### Density and mean nearest-neighbour distance for a set of crystals that contain gallium

The table lists the density and mean nearest-neighbour distance of 10 crystals that contain gallium. All values were calculated with PET-MAD-S 1.6+D3(BJ) in UPET.

```
crystal	structure	density (g/cm³)	mean nearest-neighbour distance (Å)
AlGa3In3Sb7	R3m	5.47	2.6809
GaIn3TeSe3	Cm	5.45	2.6140
Ga2SbAs	P-4m2	5.50	2.5155
Ga2In2Sb2AsP	P1	5.48	2.4999
AlGa4Sb3P2	Cm	4.92	2.4709
Ga2SeS	Cm	4.55	2.3624
Al3GaP4	P-43m	2.83	2.3574
ZnAlGaS4	I-4	3.36	2.2713
GaB2As3	Imm2	5.45	2.1260
GaB3AsN3	Cm	3.74	1.5588
```

Crystals with a larger mean nearest-neighbour distance mostly have a higher density as well. The tendency has exceptions. Ga2SeS and GaB2As3 do not fit the tendency. The mean nearest-neighbour distance is 2.3624 Å for Ga2SeS and 2.1260 Å for GaB2As3. The density is 4.55 g/cm³ for Ga2SeS and 5.45 g/cm³ for GaB2As3, so the density of Ga2SeS is lower. The highest density here is 5.50 g/cm³, for Ga2SbAs. The lowest is 2.83 g/cm³, for Al3GaP4.

Some of these crystals exist only on paper. The calculations do not tell which of them can be made.